# Comparing crystals that contain tantalum by densities of states near the Fermi level

Using FLEUR and PBE, we calculated the densities of states near the Fermi level for 12 crystals that contain tantalum, and the table shows the results. The structures themselves were not relaxed in these calculations. That step had been done earlier with LDA. The average atomic mass comes from the chemical formula rather than from the calculations.

<table>
<tr><th>crystal</th><th>DOS within 0.2 eV of the Fermi level (states/eV per atom)</th><th>mean atomic mass (u)</th></tr>
<tr><td>TaNbAl6 (C2/m)</td><td>0.130</td><td>54.47</td></tr>
<tr><td>ZrTaSi4 (F222)</td><td>0.213</td><td>64.09</td></tr>
<tr><td>Ta3WN4 (P-3m1)</td><td>0.239</td><td>97.84</td></tr>
<tr><td>TiTaSi4 (F222)</td><td>0.247</td><td>56.86</td></tr>
<tr><td>TaNbSi4 (F222)</td><td>0.308</td><td>64.37</td></tr>
<tr><td>TaSiC2 (P6_3mc)</td><td>0.336</td><td>58.26</td></tr>
<tr><td>Ta2WN3 (P-6)</td><td>0.360</td><td>97.96</td></tr>
<tr><td>TaN (rock salt)</td><td>0.397</td><td>97.48</td></tr>
<tr><td>TiTaW2Si4 (Pmm2)</td><td>0.399</td><td>88.60</td></tr>
<tr><td>TaCu2BrN2 (P-6m2)</td><td>0.723</td><td>69.33</td></tr>
<tr><td>TaCuIr3W (R3m)</td><td>0.851</td><td>167.50</td></tr>
<tr><td>TaNi3CuW (R3m)</td><td>1.204</td><td>100.74</td></tr>
</table>

- There is a clear tendency here for a higher mean atomic mass to come with a higher density of states near the Fermi level.
- Ta3WN4 and TaSiC2 go against this trend. Ta3WN4 has the higher mean atomic mass (97.84 u against 58.26 u), yet its density of states near the Fermi level is lower, at 0.239 states/eV per atom against 0.336 states/eV per atom.
- TaNi3CuW has the highest density of states near the Fermi level in the table, at 1.204 states/eV per atom, and TaNbAl6 the lowest, at 0.130 states/eV per atom.